# Table of maximum atomic spin moment and distance to the site's neighbours for point defects in crystals that contain tantalum

For 14 point defects in crystals that contain tantalum I computed the maximum atomic spin moment and distance to the site's neighbours with PBE. The calculations were carried out in VASP, and the table summarizes the results.

\begin{tabular}{lrrrr}
\hline
crystal & crystal structure & defect & max. spin moment of an atom (μB) & mean distance to neighbours (Å) \\
\hline
TaNbCo4 & F-43m & Al-doped, cell of 24 atoms & 0.002 & 2.40 \\
LuTaO4 & P2/c & Hf-doped, cell of 24 atoms & 0.151 & 2.10 \\
Ta3NbN4O4 & Cm & 25\% C & 0.277 & 2.01 \\
ScTa2AlO8 & Imm2 & P-doped, cell of 36 atoms & 0.293 & 2.41 \\
TaCo6Mo & P4/mmm & Re-doped, cell of 32 atoms & 0.345 & 2.51 \\
TaNbCo6 & P4/mmm & 16.7\% Cu & 0.437 & 2.58 \\
TaVO5 & Pmm2 & 10\% N & 0.439 & 1.67 \\
Ta2O5 & Pmmn & 5\% N & 0.464 & 1.95 \\
TaNbO5 & Pmc2\_1 & 5\% N & 0.504 & 2.00 \\
Li2TaNbO6 & R3 & Mo-doped, cell of 40 atoms & 0.723 & 1.98 \\
YTaO4 & C2/c & 12.5\% Ti & 0.870 & 2.28 \\
TaAl3 & Cu3Au type & Fe-doped, cell of 32 atoms & 1.125 & 2.76 \\
TaCrO4 & Cmmm & Hf-doped, −3\% biaxial strain in the (001) plane, cell of 24 atoms & 2.617 & 2.06 \\
Ta2NbC3 & Immm & 10\% Mn & 2.680 & 2.19 \\
\hline
\end{tabular}

I find the largest maximum atomic spin moment for Ta2NbC3 with 10% Mn (2.680 μB) and the smallest maximum atomic spin moment for Al-doped TaNbCo4 (0.002 μB). I see no systematic connection between the distance to the site's neighbours and the maximum atomic spin moment in these data. The crystals TaNbCo6 with 16.7% Cu and TaVO5 with 10% N have nearly the same maximum atomic spin moment, 0.437 μB and 0.439 μB, yet their distances to the site's neighbours differ clearly, 2.58 Å against 1.67 Å.